**Calculated volume per atom and band gap of crystals of space group I-42m**

The table below lists the volume per atom and band gap of 9 crystals of space group I-42m, as calculated with r2SCAN+rVV10 in VASP. Unlike the other columns, the mean atomic mass is obtained from the formula alone and was not calculated.

| crystal | mean atomic mass (u) | volume per atom (Å³) | band gap (eV) |
|---|---|---|---|
| Ga4Bi2SbP | 106.2 | 27.5 | 0.0 |
| AlGaTl2Se4 | 102.7 | 25.9 | 0.8 |
| Mg4TeSe2S | 51.9 | 26.7 | 3.1 |
| AgIO4 | 49.8 | 15.2 | 0.3 |
| Zr2HfTiO8 | 44.7 | 10.9 | 3.8 |
| ScAl2BiO6 | 40.4 | 10.0 | 3.2 |
| Si7Sn | 39.4 | 21.6 | 0.6 |
| Zr3TiO8 | 37.5 | 11.0 | 3.8 |
| CaLi2GeO4 | 23.8 | 10.8 | 4.9 |

A tendency can be seen in the table: where the band gap is larger, the volume per atom is usually smaller. An exception to this is found in Mg4TeSe2S and AgIO4. The band gap of Mg4TeSe2S is larger (3.1 eV against 0.3 eV), yet its volume per atom is larger, at 26.7 Å³ compared with 15.2 Å³. Of the crystals listed, CaLi2GeO4 has the largest band gap (4.9 eV), while Ga4Bi2SbP has the smallest band gap (0.0 eV). Whether all of these crystals can actually be made is not shown by calculations of this kind, and some exist only on paper.